Calculated change in volume per atom, distance to the site's neighbours and gap between filled and empty levels of nitrogen-doped crystals

For 11 nitrogen-doped crystals, the following table gives the change in volume per atom, distance to the site's neighbours and gap between filled and empty levels. All values were calculated with r2SCAN, using the unnamed code.

| crystal | crystal structure | defect | change in volume (%) | mean distance to neighbours (Å) | gap between filled and empty levels (eV) |
|---|---|---|---|---|---|
| Na4SeSO8 | F222 | N-doped, cell of 28 atoms | 1.287 | 1.7305 | 1.66 |
| CaSeO4 | I4_1/a | N-doped, cell of 24 atoms | 0.998 | 1.7371 | 1.78 |
| Li2GeO3 | Cmc2_1 | N-doped, cell of 36 atoms | 0.912 | 1.9681 | 1.49 |
| Ga2O3 | C2/m | N-doped, cell of 30 atoms | 0.820 | 1.9369 | 2.13 |
| SnO2 | I4_1/amd | N-doped, cell of 30 atoms | 0.725 | 2.1184 | 2.08 |
| In2O3 | Pbcn | N-doped, cell of 40 atoms | 0.507 | 2.2568 | 1.20 |
| CsIO3 | R3m | N-doped, cell of 45 atoms | 0.446 | 1.9108 | 1.35 |
| ZnCr2O4 | I4_1/amd | N-doped, cell of 28 atoms | -0.257 | 1.9425 | 0.47 |
| CsCuC2 | P4_2/mmc | N-doped, cell of 32 atoms | -1.043 | 1.1926 | 0.00 |
| PdS | P4_2/m | N-doped, cell of 32 atoms | -2.317 | 2.0803 | 0.00 |
| Ga5InP6 | Cm | N-doped, cell of 24 atoms | -4.138 | 2.1188 | 0.29 |

By and large, change in volume per atom and gap between filled and empty levels rise together in this table, with a larger change in volume per atom usually meaning a larger gap between filled and empty levels. The tendency has exceptions. One is N-doped Na4SeSO8, which has a larger change in volume per atom than N-doped Ga2O3 (1.287 % against 0.820 %) but a gap between filled and empty levels of 1.66 eV, smaller than the 2.13 eV of N-doped Ga2O3.

The comparison of N-doped Li2GeO3 with N-doped SnO2 provides a further case. For N-doped Li2GeO3 the change in volume per atom is 0.912 %, which is larger than the 0.725 % found for N-doped SnO2, and yet the gap between filled and empty levels of N-doped Li2GeO3, at 1.49 eV, is smaller than that of N-doped SnO2, at 2.08 eV. The mean gap between filled and empty levels is 1.52 eV for the 8 crystals that contain oxygen and 0.10 eV for the rest of the table.